## Volume per atom, density and formation energy of crystals that contain germanium

The table lists 8 crystals that contain germanium with their volume per atom, density and formation energy. Every value comes from my PBEsol calculations in the unnamed code.

| crystal | structure | volume per atom (Å³) | density (g/cm³) | formation energy (eV/atom) |
|---|---|---|---|---|
| NbRh6Ge6 | P6/mmm | 14.973 | 9.8 | -0.42 |
| VW2Ge6 | C2/m | 14.695 | 10.7 | -0.11 |
| Si2Ge5Sn2Pb | C2 | 25.758 | 5.6 | 0.10 |
| CoNi3Ge4 | R3 | 12.413 | 8.8 | -0.24 |
| Ge4SnPb3 | I-42m | 30.849 | 6.9 | 0.22 |
| Si6Ge7Sn2C | P3m1 | 21.371 | 4.5 | 0.24 |
| NbIr6Ge6 | P6/mmm | 15.431 | 13.9 | -0.13 |
| Hf2TiGeO8 | Pm | 10.909 | 7.7 | -2.90 |

Where the formation energy is higher, the volume per atom is mostly larger as well. Compare VW2Ge6 with NbRh6Ge6. The formation energy of VW2Ge6 is -0.11 eV/atom, that of NbRh6Ge6 -0.42 eV/atom, but the volume per atom of VW2Ge6, 14.695 Å³, is smaller than that of NbRh6Ge6, 14.973 Å³. The volume per atom ranges from 10.909 Å³ for Hf2TiGeO8 up to 30.849 Å³ for Ge4SnPb3. I averaged the volume per atom separately: 25.993 Å³ for the 3 crystals that contain tin, and 13.684 Å³ for the rest.

These results don't show which of the crystals can be made. Some of them exist only on paper.